# Computed electron affinity and ionisation energy of films with (10-10) faces

The table lists the electron affinity and ionisation energy of 6 films with (10-10) faces, calculated with PBE+D3 in SIESTA 5.4.2.

| crystal | crystal structure | film | electron affinity (eV) | ionisation energy (eV) |
|---|---|---|---|---|
| CuI(10-10) | wurtzite | 3.7 Å | 2.19 | 4.47 |
| ZnTe(10-10) | – | 11 Å, Te at the surface | 3.19 | 5.09 |
| InN(10-10) | wurtzite | 9.2 Å | 4.66 | 5.13 |
| Zn3Te2S(10-10) | – | 11 Å, S at the surface | 3.72 | 5.34 |
| Zn3Te2Se(10-10) | – | 11 Å, Se at the surface | 3.60 | 5.39 |
| ZnO(10-10) | wurtzite | 8.4 Å | 4.68 | 5.92 |

Crystals with a higher ionisation energy mostly have a larger electron affinity as well. Zn3Te2Se(10-10) breaks the pattern relative to InN(10-10). Its ionisation energy is higher (5.39 eV against 5.13 eV), and still its electron affinity is smaller (3.60 eV against 4.66 eV). Of all entries, ZnO(10-10) reaches the highest ionisation energy (5.92 eV), while CuI(10-10) stays at the lowest (4.47 eV). The ionisation energy barely separates ZnTe(10-10) (5.09 eV) from InN(10-10) (5.13 eV), while the electron affinity does: 3.19 eV against 4.66 eV.